Calculations with SevenNet-l3i5+D3(BJ) in SevenNet provide the formation energy and lattice parameter a of the 10 crystals of space group P-42m compiled below.

```
crystal,formation energy (eV/atom),a (Å)
Ba3CaZr4O12,-3.2874,5.892
BaCa3Zr4O12,-3.2629,5.742
ZrHf2TiO8,-3.4040,5.054
ZrTiNb2O8,-2.7686,5.023
Sc2GaInN4,-0.9891,4.834
ZrTiGe2O8,-2.2775,4.781
ScAlGa2N4,-1.0574,4.592
Al2GaInN4,-0.8729,4.558
ScAlB2N4,-0.9330,4.059
GaInB2N4,-0.3045,4.053
```

In most cases, the lattice parameter a is smaller where the formation energy is higher. Ba3CaZr4O12 and ZrHf2TiO8 depart from this tendency. Ba3CaZr4O12 has the higher formation energy (-3.2874 eV/atom against -3.4040 eV/atom), yet its lattice parameter a (5.892 Å) is larger than that of ZrHf2TiO8 (5.054 Å). The smallest lattice parameter a in the table is that of GaInB2N4 (4.053 Å), and the largest lattice parameter a is that of Ba3CaZr4O12 (5.892 Å). Separating the 5 crystals that contain oxygen from the others gives mean lattice parameter a values of 5.298 Å and 4.419 Å, respectively.